### Data for films with (100) faces: calculated density of states near the Fermi level and work function

The table below lists the density of states near the Fermi level and work function of 14 films with (100) faces. All values were calculated with rev-vdW-DF2 in VASP 6.6.1. The crystal structures were relaxed beforehand with PBEsol, a different method from the one used for the values here.

| crystal | crystal structure | film | DOS within 0.2 eV of the Fermi level (states/eV per atom) | work function (eV) |
|---|---|---|---|---|
| TiNb(100) | Cmmm | 8.1 Å | 1.3 | 3.75 |
| CeNi2B2C(100) | I4/mmm | 5.4 Å | 1.3 | 4.09 |
| Ti2W3(100) | C2/m | 6.4 Å | 1.2 | 4.64 |
| Al3CoRu2(100) | Cmmm | 8.3 Å | 0.9 | 4.94 |
| ZrCo2Si2(100) | I4/mmm | 3.7 Å | 0.9 | 4.80 |
| Ca3Au(100) | Pnma | 11.7 Å | 0.8 | 3.01 |
| Mn2CuSn(100) | Ama2 | 8.6 Å | 0.8 | 4.60 |
| V2Ga4Pb(100) | – | 9 Å, Pb at the surface | 0.6 | 4.19 |
| PdPtSiGe(100) | Pmn2_1 | 3.6 Å | 0.6 | 4.96 |
| In3Tl2Sn5Bi5(100) | – | 9 Å, Tl at the surface | 0.5 | 4.12 |
| HfSi(100) | Pnma | 13.7 Å | 0.5 | 3.15 |
| HfSi2(100) | Cmcm | 9.1 Å | 0.5 | 4.76 |
| LuNi2B2C(100) | I4/mmm | 6.9 Å | 0.5 | 4.53 |
| VMnO4(100) | Cmmm | 12.6 Å | 0.5 | 6.52 |

The work function does not follow the density of states near the Fermi level in any clear way across the crystals listed. Of the crystals listed, VMnO4(100) has the largest work function, at 6.52 eV, and Ca3Au(100) has the smallest work function, at 3.01 eV.